This table contains calculated values of Drude plasma energy and phonon-limited resistivity at 300 K for 16 crystals of three elements. The calculations used PBEsol and were carried out in the unnamed plane-wave code.

```
crystal     structure  Drude plasma energy (eV)  resistivity from phonons at 300 K (μΩ cm)
ZrTi2C3        I4/mmm                      2.83                                       21.5
TaVN2           P-6m2                      3.01                                       24.3
HfTiC2           R-3m                      3.56                                       14.2
HfTiSi         P4/nmm                      3.86                                       33.7
HfTiN2          P-6m2                      4.35                                       18.0
TiMoSi4        P4/mmm                      4.39                                       20.8
ZrTaN2          P-6m2                      4.50                                       20.9
TiWN           Pmn2_1                      4.66                                       21.6
YAl2Si2         P-3m1                      4.68                                       14.4
Ti2TaC3         P-3m1                      5.23                                       15.4
ZrTaN          P4/nmm                      5.26                                       19.7
Ti2CN          P4/mmm                      5.91                                       14.0
NiAgSn2         P-3m1                      6.44                                        8.9
InPd2Sb         P-6m2                      6.52                                       14.5
MgAuSn   half-Heusler                      6.61                                        7.3
InNiSn   half-Heusler                      6.82                                        6.3
```

Crystals with a higher Drude plasma energy mostly have a lower phonon-limited resistivity at 300 K. Compare TiWN (Drude plasma energy 4.66 eV, phonon-limited resistivity at 300 K 21.6 μΩ cm) with HfTiC2 (Drude plasma energy 3.56 eV, phonon-limited resistivity at 300 K 14.2 μΩ cm). Here the crystal with the higher Drude plasma energy has the higher phonon-limited resistivity at 300 K. Phonon-limited resistivity at 300 K ranges from 6.3 μΩ cm for InNiSn to 33.7 μΩ cm for HfTiSi.